Calculated values: volume per atom and density of crystals that contain sodium

For 15 crystals that contain sodium I calculated volume per atom and density with PBEsol. The runs were done in VASP, and the results are in the table. Mean atomic mass is fixed by composition and is listed for reference, not as a result.

```
crystal            structure  volume per atom (Å³)  density (g/cm³)  mean atomic mass (u)
BaNaIrH6               F-43m                 12.87            5.141                 39.84
NaScTe2                   P1                 26.42            5.078                 80.79
NaPbI3      cubic perovskite                 48.35            4.196                122.18
NaSnI3      cubic perovskite                 45.67            3.799                104.48
NaI                       P1                 33.69            3.694                 74.95
NaSrI3      cubic perovskite                 50.12            3.256                 98.26
Cs2NaScCl6             Fm-3m                 28.30            3.206                 54.65
NaF                CsCl type                 11.13            3.132                 20.99
NaCl3                  Pm-3n                 19.70            2.725                 32.34
Na2I            antifluorite                 39.80            2.404                 57.63
NaCl                    P4mm                 20.49            2.368                 29.22
NaCl                     R3m                 22.31            2.175                 29.22
Na2S            antifluorite                 22.91            1.885                 26.01
NaCl                P6_3/mmc                 26.85            1.807                 29.22
K3Na                   Fm-3m                 60.27            0.966                 35.07
```

The highest density in the table belongs to BaNaIrH6 (5.141 g/cm³), the lowest to K3Na (0.966 g/cm³). Crystals with a higher density tend to have a higher mean atomic mass as well, though not without exceptions.

NaF and K3Na do not fit the tendency. The density of NaF is higher (3.132 g/cm³ against 0.966 g/cm³), while its mean atomic mass is lower (20.99 u against 35.07 u). K3Na has the heavier atoms but is still less dense than NaF, because its atoms take up more room: 60.27 Å³ per atom against 11.13 Å³. Density is mean atomic mass over volume per atom, and the volume difference outweighs the mass difference. NaSrI3 and Cs2NaScCl6 have nearly the same density (3.256 g/cm³ and 3.206 g/cm³) but clearly different mean atomic mass (98.26 u and 54.65 u).